### Table of Debye temperature and minimum optical phonon frequency for crystals that contain tin

Calculations with PBE in CP2K gave the Debye temperature and minimum optical phonon frequency shown here for 13 crystals that contain tin.

| crystal | elastic Debye temperature (K) | min. optical phonon at Γ (cm⁻¹) |
|---|---|---|
| Ba2ZrSnO6 (P4/mmm) | 501.8 | 86.9 |
| WSnO4 (P4/mmm) | 493.8 | 118.0 |
| Si5Ge6Sn (C2) | 402.6 | 75.3 |
| Sn3N4 (I-43d) | 354.6 | 78.3 |
| Si5Sn3 (Pm) | 352.8 | 54.6 |
| ZrTiPd2Sn2 (P-4m2) | 306.4 | 93.2 |
| Si3Sn5 (P-43m) | 274.0 | 55.4 |
| SnPbSeS (R3m) | 208.4 | 35.5 |
| ZnSnTeSe (R3m) | 195.1 | 24.0 |
| KSn2AsBr2 (P-6m2) | 175.0 | 43.0 |
| CuAuSnBi (P3m1) | 171.7 | 67.8 |
| LaPt2Sn (P4/mmm) | 168.0 | −31.4 |
| Ge3Sn2Pb3 (P3m1) | 156.3 | 20.1 |

The Debye temperature is highest for Ba2ZrSnO6 (501.8 K) and lowest for Ge3Sn2Pb3 (156.3 K). Where the Debye temperature is higher, the minimum optical phonon frequency is mostly higher as well. The tendency does not hold in every case. Compare Si5Ge6Sn and ZrTiPd2Sn2: the former has the higher Debye temperature (402.6 K against 306.4 K), but its minimum optical phonon frequency is lower (75.3 cm⁻¹ against 93.2 cm⁻¹). Likewise, SnPbSeS has a higher Debye temperature than CuAuSnBi (208.4 K and 171.7 K), but a lower minimum optical phonon frequency (35.5 cm⁻¹ and 67.8 cm⁻¹).

In the phonon frequencies listed here, a negative value represents an imaginary frequency, and an imaginary frequency means the structure is unstable in the given form.